# Computed outward shift of the neighbours, defect formation energy, density of states near the Fermi level and maximum shift of a host atom for point defects in crystals that contain carbon

This brief records the outward shift of the neighbours, defect formation energy, density of states near the Fermi level and maximum shift of a host atom calculated for 8 point defects in crystals that contain carbon. All values came from PBE calculations run in Quantum ESPRESSO.

| crystal | crystal structure | defect | mean outward shift of neighbours (Å) | defect formation energy (eV) | DOS within 0.4 eV of the Fermi level (states/eV per atom) | max. shift of a host atom (Å) |
|---|---|---|---|---|---|---|
| Hf4C3N | Pm-3m | N-on-C antisite, cell of 32 atoms | 0.015 | −1.687 | 0.188 | 0.019 |
| ZrTa2C3 | P-3m1 | Ta-on-Zr antisite, cell of 24 atoms | −0.048 | 0.778 | 0.315 | 0.048 |
| HfTiC2 | R-3m | Ti vacancy, cell of 27 atoms | 0.104 | 8.872 | 0.285 | 0.110 |
| Ti4CN3 | Cmmm | C vacancy, cell of 31 atoms | 0.102 | 0.983 | 0.390 | 0.132 |
| Si3GeSn2C4 | Cm | Ge-on-Si antisite (site 2 of 3), cell of 30 atoms | 0.097 | 1.002 | 0.164 | 0.282 |
| Si5C | C2/m | Si vacancy (site 3 of 5), cell of 23 atoms | 0.354 | 2.678 | 0.225 | 0.354 |
| Si4GeC3 | P-43m | C vacancy, cell of 31 atoms | 0.084 | −0.872 | 0.047 | 0.424 |
| Si5GeC4 | Imm2 | Si vacancy (next to 3 C), cell of 29 atoms | 0.042 | 0.699 | 0.085 | 1.929 |

The Si vacancy in Si5C had the largest outward shift of the neighbours, at 0.354 Å, and the Ta-on-Zr antisite in ZrTa2C3 the smallest, at −0.048 Å. The defect formation energy mostly rose with the outward shift of the neighbours across the table.

The C vacancy in Si4GeC3 (outward shift of the neighbours 0.084 Å, defect formation energy −0.872 eV) and the Ta-on-Zr antisite in ZrTa2C3 (outward shift of the neighbours −0.048 Å, defect formation energy 0.778 eV) did not fit: the crystal with the larger outward shift of the neighbours had the lower defect formation energy. With an almost equal outward shift of the neighbours, at 0.104 Å and 0.102 Å, the Ti vacancy in HfTiC2 and the C vacancy in Ti4CN3 still differed in the defect formation energy, at 8.872 eV and 0.983 eV. The defects were neutral, and their energies refer to atoms exchanged with the pure elements.